# Computed mean nearest-neighbour distance, band gap and effective hole mass across crystals that contain sulfur

For each of 7 crystals that contain sulfur, the mean nearest-neighbour distance, band gap and effective hole mass were calculated with HSE12s, using the unnamed code, and are entered in the table.

| crystal | mean nearest-neighbour distance (Å) | band gap (eV) | hole mass (mₑ) |
|---|---|---|---|
| YAgS2 (P-42_1m) | 2.64 | 2.29 | 0.62 |
| YScAg2S4 (Cmm2) | 2.59 | 2.02 | 0.57 |
| ScAgS2 (P-42_1m) | 2.55 | 1.77 | 0.56 |
| Ga2Cu2TeS3 (C2) | 2.35 | 2.08 | 0.43 |
| GaWS4 (C2/m) | 2.32 | 0.49 | 0.35 |
| GaCuTeS (Cc) | 2.39 | 1.87 | 0.34 |
| Ga2Cu2Te3S (C2) | 2.44 | 1.65 | 0.30 |

The mean nearest-neighbour distance broadly follows the effective hole mass: a larger effective hole mass usually comes with a larger mean nearest-neighbour distance. The trend fails for Ga2Cu2TeS3 and Ga2Cu2Te3S. Although the effective hole mass of Ga2Cu2TeS3 is larger (0.43 mₑ, against 0.30 mₑ), its mean nearest-neighbour distance is smaller, at 2.35 Å against 2.44 Å. Of all entries, YAgS2 shows the largest mean nearest-neighbour distance (2.64 Å) and GaWS4 the smallest (2.32 Å).